# Calculated values of band gap and effective electron mass for crystals that contain tantalum

We calculated the band gap and effective electron mass of 10 crystals that contain tantalum with PBEsol as implemented in VASP, and the values are collected in the table.

```
crystal	band gap (eV)	electron mass (mₑ)
TaCu3S4 (P-43m)	1.9	1.25
K2TaBiO6 (Fm-3m)	0.6	0.26
Ta2AgBiO7 (P4/mmm)	1.6	0.90
NaTaO3 (Fd-3m)	2.7	0.57
YScTaNbO8 (P2)	3.7	2.13
TaIrSi (half-Heusler)	0.8	0.25
Ta3B3N8 (P-6)	1.2	1.05
TaNbP2O8 (Pm)	1.7	1.76
TaAlSi2O8 (I-4m2)	3.8	1.21
TaNbAg2O6 (R32)	1.4	0.45
```

In most cases, a larger band gap was accompanied by a larger effective electron mass. Compared with Ta3B3N8, NaTaO3 had a larger band gap (2.7 eV against 1.2 eV) but a smaller effective electron mass (0.57 mₑ against 1.05 mₑ), contrary to the trend. Grouping the crystals showed that the 3 that contain niobium had an average effective electron mass of 1.45 mₑ, while the remaining ones had an average of 0.78 mₑ.

The calculations say nothing about whether each of these crystals can be prepared. Some have only been proposed in theory.